Calculated values of transverse speed of sound, Young's modulus and density across crystals that contain lithium

The table that follows reports the transverse speed of sound, Young's modulus and density of 7 crystals that contain lithium, each calculated with PBE+D4 in CP2K.

| crystal | structure | transverse speed of sound (km/s) | Young's modulus (GPa) | density (g/cm³) |
|---|---|---|---|---|
| Li2O | antifluorite | 5.9 | 166.34 | 2.045 |
| BaLiH3 | cubic perovskite | 3.3 | 92.38 | 3.939 |
| Li2S | antifluorite | 4.5 | 83.32 | 1.703 |
| Li4SeS | R-3m | 3.6 | 72.21 | 2.336 |
| Li2Se | antifluorite | 3.1 | 67.47 | 2.943 |
| BaLiCl3 | cubic perovskite | 2.5 | 55.67 | 3.641 |
| Li2Te | antifluorite | 2.4 | 47.63 | 3.538 |

- The Young's modulus and the transverse speed of sound largely move together, so a higher Young's modulus mostly comes with a higher transverse speed of sound.
- Compare BaLiH3 with Li2S. The Young's modulus is higher for BaLiH3 (92.38 GPa against 83.32 GPa), but the transverse speed of sound of BaLiH3 is lower (3.3 km/s against 4.5 km/s).
- The values of the Young's modulus span from 47.63 GPa, found for Li2Te, to 166.34 GPa, found for Li2O.